Below you will find 12 crystals of four elements with their density of states near the Fermi level and Fermi velocity, all of them computed with PBEsol in ABINIT 10.8.3. Before these calculations, the structures had been relaxed with PBE.

| crystal | DOS within 0.2 eV of the Fermi level (states/eV per atom) | mean Fermi velocity (×10⁵ m/s) |
|---|---|---|
| TaCoRhIr (Pmmm) | 0.6 | 3.95 |
| NbCrCN (P3m1) | 0.2 | 2.61 |
| ZrPbSbN (P3m1) | 0.4 | 7.81 |
| GaInSbP (R3m) | 0.2 | 3.61 |
| GaInBiP (Pmm2) | 0.2 | 4.12 |
| NbMoCN (P3m1) | 0.2 | 3.59 |
| HfPbSbN (P3m1) | 0.4 | 8.20 |
| ZnNiRuSn (P4mm) | 0.4 | 4.91 |
| ZnFeNiSn (P4mm) | 0.8 | 2.87 |
| TaCoIrRu (Pmmm) | 0.9 | 3.84 |
| GaBSbAs (P3m1) | 0.4 | 8.45 |
| TiVMnCo (P4mm) | 1.1 | 2.16 |

I don't see a clear connection between the density of states near the Fermi level and the Fermi velocity in these results. For the 4 crystals that contain antimony, the average Fermi velocity is 7.02 ×10⁵ m/s. For all the others it is 3.51 ×10⁵ m/s. GaBSbAs has the highest Fermi velocity in the table, 8.45 ×10⁵ m/s, and TiVMnCo the lowest, 2.16 ×10⁵ m/s.